Calculations with LDA in Quantum ESPRESSO 7.5 provided the minimum direct gaps of 8 crystals that contain sulfur, which are presented in the following table. Prior to these calculations, all structures were relaxed with r2SCAN+D3(BJ). The column for mean atomic mass is derived from the chemical formulae rather than from the calculations.

```
crystal    structure  minimum direct gap (eV)  mean atomic mass (u)
W2SeS3        P2_1/m                    1.417                  90.5
HfPtS4          P2/m                    0.859                  83.6
ZnIn2S4          R3m                    0.209                  60.5
VReMo2S8        Imm2                    1.093                  57.1
RuS2            Pa-3                    0.906                  55.1
Cd2SO4          P2/c                    2.467                  45.8
TiZnAs2S8         C2                    0.331                  43.3
Mg2SO4          P2/c                    1.263                  20.7
```

For the crystals listed, mean atomic mass and minimum direct gap appear to be unrelated, at least in any clear way.